## Crystals of space group Cm: effective electron mass, minimum optical phonon frequency and maximum zone-centre phonon frequency without LO shift

This page collects calculated effective electron mass, minimum optical phonon frequency and maximum zone-centre phonon frequency without LO shift for 7 crystals of space group Cm. The calculations used PBEsol as implemented in VASP.

\begin{tabular}{lrrr}
\hline
crystal & electron mass (mₑ) & min. optical phonon at Γ (cm⁻¹) & max. phonon at Γ, no LO shift (cm⁻¹) \\
\hline
Ga5As3P2 & 0.058 & 70 & 361.84 \\
Al2In3SbP4 & 0.092 & 37 & 415.11 \\
Al2SbAs & 0.102 & 49 & 281.96 \\
Mg4TeSe3 & 0.190 & 45 & 300.55 \\
AlSbP2 & 0.247 & 40 & 429.91 \\
ScIn3O6 & 0.251 & 50 & 637.04 \\
ScAl3O6 & 0.394 & 140 & 791.30 \\
\hline
\end{tabular}

There is a general tendency for the effective electron mass to be larger in crystals where the maximum zone-centre phonon frequency without LO shift is higher. Ga5As3P2 goes against this tendency. Its maximum zone-centre phonon frequency without LO shift is higher than that of Al2SbAs (361.84 cm⁻¹ against 281.96 cm⁻¹), yet its effective electron mass is smaller (0.058 mₑ against 0.102 mₑ). The same happens for Al2In3SbP4 compared with Mg4TeSe3. With 415.11 cm⁻¹ against 300.55 cm⁻¹, Al2In3SbP4 has the higher maximum zone-centre phonon frequency without LO shift of the two, while its effective electron mass (0.092 mₑ) is smaller than that of Mg4TeSe3 (0.190 mₑ). Across the table the effective electron mass ranges from 0.058 mₑ for Ga5As3P2 to 0.394 mₑ for ScAl3O6. The 3 crystals that contain phosphorus have a mean effective electron mass of 0.132 mₑ, the others one of 0.234 mₑ.